For 14 crystals of space group Pm, effective electron mass, effective hole mass and minimum direct gap were calculated with r2SCAN using VASP and are tabulated below. Geometries come from a prior relaxation with PBEsol. The formula alone gives the mean atomic mass. It is not a calculated result.

```
crystal     electron mass (mₑ)  hole mass (mₑ)  mean atomic mass (u)  minimum direct gap (eV)
Cd6Te3Se2S                0.10           0.235                   104                    0.939
Al2GaBN4                  0.34           0.683                    24                    4.213
Ag2SeC2SN2                0.52           0.629                    47                    2.738
Si2GeSnO8                 0.36           1.414                    31                    3.031
Mg6Te3Se2S                0.26           0.699                    60                    2.577
Sc2In3B3N8                0.27           0.638                    36                    1.231
Li2SeC2SN2                1.40           1.323                    22                    4.532
Ga3AlN4                   0.22           0.521                    37                    2.881
AlGa2BN4                  0.31           0.617                    29                    3.382
GaIn2BN4                  0.17           0.330                    46                    1.080
Cd4Te2SeS                 0.11           0.252                   102                    0.606
Au2SeC2SN2                1.13           0.942                    70                    2.574
Cu2SeC2SN2                1.77           0.584                    36                    2.300
ZnAl2SnN4                 0.20           0.598                    37                    1.219
```

In most cases a crystal with a larger minimum direct gap has a lower mean atomic mass. Ag2SeC2SN2 is an exception: its minimum direct gap is larger than that of Sc2In3B3N8 (2.738 eV against 1.231 eV), yet its mean atomic mass is higher (47 u against 36 u). Li2SeC2SN2 has the largest minimum direct gap (4.532 eV), Cd4Te2SeS the smallest minimum direct gap (0.606 eV).